# Exercise: volume per atom and shear modulus for crystals of three elements

Below are 13 crystals of three elements. For each one the volume per atom and shear modulus were calculated with r2SCAN, using the unnamed code.

| crystal | structure | volume per atom (Å³) | shear modulus (GPa) |
|---|---|---|---|
| Sc2AlN3 | P4/mmm | 10.49 | 175 |
| ThVB4 | Cmmm | 10.95 | 186 |
| ZnCd3O4 | Pm-3m | 12.34 | 56 |
| Al2NiRu | Heusler | 12.49 | 101 |
| Zr4C3N | Pm-3m | 12.81 | 183 |
| ThAl8Ni4 | I4/mmm | 14.59 | 91 |
| Mo2SiGe3 | Amm2 | 14.62 | 161 |
| AgIr2W | P4/mmm | 15.39 | 99 |
| Sc3InN | Pm-3m | 17.68 | 90 |
| YInCu2 | Heusler | 17.94 | 42 |
| Nb6BiSb | Pm-3 | 18.80 | 78 |
| SbNO | I2_12_12_1 | 20.01 | 12 |
| Cd2SeO | P-4m2 | 21.25 | 16 |

Of all the crystals, ThVB4 has the highest shear modulus. It is 186 GPa. At the other end stands SbNO, with 12 GPa. There is a trend. A higher shear modulus tends to go with a smaller volume per atom. Mo2SiGe3 has a higher shear modulus than ZnCd3O4 (161 GPa against 56 GPa). Yet its volume per atom is larger: 14.62 Å³ against 12.34 Å³. Split the table in two. The 3 crystals that contain oxygen have a mean shear modulus of 28 GPa. The rest have 121 GPa.